# Calculated band gap and maximum atomic spin moment of crystals that contain manganese

The band gap and maximum atomic spin moment of 12 crystals that contain manganese were calculated with r2SCAN0 in VASP 6.6.1, and the results are collected in the following table. We start from structures that had already been relaxed with PBEsol. The mean atomic mass in the table is not a result of the calculations but follows directly from the formula.

```
crystal                    mean atomic mass (u)  band gap (eV)  max. spin moment of an atom (μB)
MnS (Cmc2_1)                               43.5           4.73                              4.40
MnHgS2 (Cm)                                79.9           2.69                              4.46
MnO (Cmc2_1)                               35.5           3.14                              4.46
MnSe (Cmc2_1)                              67.0           4.63                              4.46
MnCdS2 (Cm)                                57.9           3.89                              4.47
MnTe (Cmc2_1)                              91.3           3.87                              4.47
MnCdTe2 (Cm)                              105.6           3.24                              4.50
MnZnCd2Te4 (Cm)                           106.9           2.67                              4.53
LiMnPO4 (P-42c)                            22.4           5.57                              4.58
LiMnPO4 (I-4)                              22.4           6.03                              4.59
LiMnPO4 (P-42_1m)                          22.4           5.90                              4.60
RbMnF3 (cubic perovskite)                  39.5           6.79                              4.64
```

The band gap ranges from 2.67 eV for MnZnCd2Te4 up to 6.79 eV for RbMnF3. If we order the crystals by band gap, the mean atomic mass mostly decreases along the list, so a larger band gap tends to come with a lower mean atomic mass. One exception is MnSe compared with MnO. Its band gap of 4.63 eV exceeds the 3.14 eV of MnO, while its mean atomic mass of 67.0 u is higher than the 35.5 u of MnO. A second exception appears when RbMnF3 is compared with LiMnPO4 (P-42c). RbMnF3 has the larger band gap (6.79 eV against 5.57 eV), yet its mean atomic mass of 39.5 u is higher than the 22.4 u found for LiMnPO4 (P-42c). The series MnO 3.14 eV, MnS 4.73 eV, MnSe 4.63 eV, MnTe 3.87 eV replaces a single element by the next one down its group, yet the band gap rises at some steps and falls at others. If we split the table, the 3 crystals that contain phosphorus come to a mean band gap of 5.83 eV, and the remaining ones to 3.96 eV.